The table below gives the band gap on the k-point mesh and net spin moment per atom of 11 crystals of space group Fdd2 that contain fluorine, calculated with r2SCAN in VASP 6.6.1. The crystal structures were relaxed beforehand with PBE+U, a different method from the one used for the values here. A gap below 0.1 eV counts as zero.

| crystal | gap on the k-point mesh (eV) | net moment per atom (μB) |
|---|---|---|
| NaCr3F10 | 2.1 | 0.21 |
| BaMnOF4 | 1.8 | 0.43 |
| SrMnOF4 | 1.7 | 0.43 |
| SrVOF4 | 1.7 | 0.14 |
| CaVOF4 | 1.4 | 0.14 |
| CaCrOF4 | 0.9 | 0.29 |
| BaCrOF4 | 0.6 | 0.29 |
| V3AgF10 | 0.3 | 0.43 |
| NaTiMn2F10 | 0.0 | 0.64 |
| NaTiNi2F10 | 0.0 | 0.21 |
| LiTi2MnF10 | 0.0 | 0.29 |

Within this set, knowing the band gap on the k-point mesh of a crystal says little about its net spin moment per atom.